# Surface energy and mean nearest-neighbour distance computed for a set of films with (11-20) faces

Computed values of the surface energy and mean nearest-neighbour distance are given for 12 films with (11-20) faces. We used PET-MAD-S 1.6 within UPET.

\begin{tabular}{lrrrr}
\hline
crystal & crystal structure & film & surface energy (J/m²) & mean nearest-neighbour distance (Å) \\
\hline
ZnTe(11-20) & wurtzite & 8.6 Å & 0.3 & 2.592 \\
Pb2PF(11-20) & R-3m & 8.3 Å & 0.3 & 2.499 \\
Al2GaInSb4(11-20) & R3m & 4.4 Å & 0.5 & 2.640 \\
AlInSbAs(11-20) & P3m1 & 8.7 Å & 0.5 & 2.533 \\
ScCu2N2Cl(11-20) & P-6m2 & 6.3 Å & 0.7 & 2.008 \\
LaHg2(11-20) & P6/mmm & 5.0 Å & 0.7 & 3.264 \\
Y2PdPtBi2(11-20) & R3m & 9.4 Å & 1.1 & 2.799 \\
CuAu6(11-20) & R-3m & 4.4 Å & 1.2 & 2.728 \\
Si2GeC(11-20) & R3m & 8.8 Å & 1.2 & 2.001 \\
ZrHf(11-20) & WC type & 9.5 Å & 2.0 & 3.077 \\
Hf(11-20) & hcp & 8.0 Å & 2.1 & 3.048 \\
HfTaNb2N4(11-20) & P3m1 & 4.5 Å & 2.7 & 2.062 \\
\hline
\end{tabular}

No systematic dependence of the mean nearest-neighbour distance on the surface energy appears in these data. The mean surface energy is 2.3 J/m² over the 3 crystals that contain hafnium. It is 0.7 J/m² over the remaining crystals.